We calculated ionisation energy, electron affinity and minimum direct gap for 6 films that contain tellurium with PBE, using CP2K, and put the results in the table below. All structures had already been relaxed with r2SCAN before these calculations.

```
crystal            crystal structure   film  ionisation energy (eV)  electron affinity (eV)  minimum direct gap (eV)
Hg5Te2S3(11-20)                  R3m  6.6 Å                    5.37                     4.2                    1.177
GaIn3Te4(100)                  I-42m  8.3 Å                    5.08                     4.5                    0.655
Hg3Te2Se(100)                  I-4m2  9.0 Å                    4.95                     4.4                    0.597
Cd2HgTeS2(11-20)                P3m1  8.6 Å                    5.38                     4.1                    1.266
Ge2SnTe2Se(11-20)               P3m1  4.2 Å                    4.88                     4.0                    1.075
ZnCdTe2(010)                      Cm  6.6 Å                    5.22                     3.5                    1.671
```

Crystals with a larger electron affinity mostly have a smaller minimum direct gap. One exception is Hg5Te2S3(11-20) against Ge2SnTe2Se(11-20): Hg5Te2S3(11-20) has the larger electron affinity (4.2 eV versus 4.0 eV), but its minimum direct gap is larger, 1.177 eV versus 1.075 eV. Of all the crystals listed, GaIn3Te4(100) comes out with the largest electron affinity, 4.5 eV, while ZnCdTe2(010) has the smallest, 3.5 eV.